We calculated the formation energy, lattice parameter c and maximum atomic spin moment of 14 crystals of space group P4_322 with PBE+U, using VASP 6.6.1. The results are summarized in the table.

| crystal | formation energy (eV/atom) | c (Å) | max. spin moment of an atom (μB) |
|---|---|---|---|
| NaMnIrO4 | -1.593 | 8.632 | 4.42 |
| VAgBiO4 | -1.601 | 9.268 | 1.01 |
| ZnCrCdO4 | -1.714 | 8.489 | 2.20 |
| ZnCrRhO4 | -1.811 | 8.556 | 2.94 |
| VCd2O4 | -1.850 | 8.913 | 1.02 |
| LiCrBiO4 | -1.853 | 8.693 | 2.03 |
| LiFeWO4 | -2.022 | 8.613 | 3.70 |
| LiVCdO4 | -2.109 | 8.656 | 0.00 |
| TaMnAgO4 | -2.255 | 9.155 | 4.62 |
| NaNbNiO4 | -2.262 | 8.732 | 1.82 |
| NaNbFeO4 | -2.420 | 8.511 | 3.73 |
| LiNbCoO4 | -2.450 | 8.481 | 2.69 |
| LiNbMnO4 | -2.666 | 8.638 | 4.56 |
| ZrMn2O4 | -2.798 | 8.988 | 4.58 |

The lattice parameter c ranges from 8.481 Å for LiNbCoO4 to 9.268 Å for VAgBiO4. No clear trend links the maximum atomic spin moment to the lattice parameter c in the data shown. Taking only the 3 crystals that contain vanadium, the lattice parameter c averages 8.946 Å. The remaining crystals average 8.681 Å.